### Sheets that contain oxygen and their calculated work function and density of states near the Fermi level

We consider 16 sheets that contain oxygen. Their work function and density of states near the Fermi level were calculated at the PBEsol level with GPAW and are listed in the table.

```
crystal    work function (eV)  DOS within 0.2 eV of the Fermi level (states/eV per atom)
CdO                       4.2                                                      0.083
Nb2CO2                    5.7                                                      0.197
Sr2FeI2O2                 3.8                                                      0.286
FeNiO4                    7.3                                                      0.360
ZrRe2O8                   5.1                                                      0.382
MnCrO4                    7.0                                                      0.430
CrCuO4                    7.0                                                      0.438
Ta2GeO2                   5.2                                                      0.582
CrCoO4                    7.3                                                      0.588
TaNbSe2O2                 5.9                                                      0.593
Mn2FeO6                   7.2                                                      0.599
MoGeO3                    4.8                                                      0.604
CoO2                      7.6                                                      0.710
Sr2CoI2O2                 4.7                                                      0.799
Mo2GeO2                   4.8                                                      0.952
RuO2                      6.3                                                      1.008
```

The work function ranges from 3.8 eV for Sr2FeI2O2 to 7.6 eV for CoO2. Within this table, the work function and the density of states near the Fermi level show no clear relation. Averaged over the 3 crystals that contain chromium, the work function is 7.1 eV. For the remaining crystals, the average is 5.6 eV.